## Crystals that contain indium: mean nearest-neighbour distance and formation energy

What this table holds is the mean nearest-neighbour distance and formation energy of 9 crystals that contain indium. None of it is measured: every value comes from SevenNet-0 calculations run in SevenNet.

| crystal | mean nearest-neighbour distance (Å) | formation energy (eV/atom) |
|---|---|---|
| Sc2GaInO6 (Cm) | 1.9653 | -2.6037 |
| AlIn2N3 (Cm) | 2.0447 | -0.3676 |
| In4PN3 (Pmm2) | 2.2474 | 0.0955 |
| Al3InAs2P2 (Pm) | 2.4400 | -0.4784 |
| GaIn2P3 (I-4m2) | 2.4918 | -0.2674 |
| Ga2InAs3 (P3m1) | 2.5191 | -0.2889 |
| TaInS2 (P-6m2) | 2.5890 | -0.8902 |
| InAg2 (P6_3/mmc) | 2.8452 | -0.0126 |
| K2InAuI6 (P4/mmm) | 3.1290 | -0.8630 |

If you run down the column, K2InAuI6 has the largest mean nearest-neighbour distance at 3.1290 Å, and Sc2GaInO6 has the smallest at 1.9653 Å. Knowing the mean nearest-neighbour distance of a crystal here doesn't tell you much about its formation energy, since the two aren't related in any obvious way.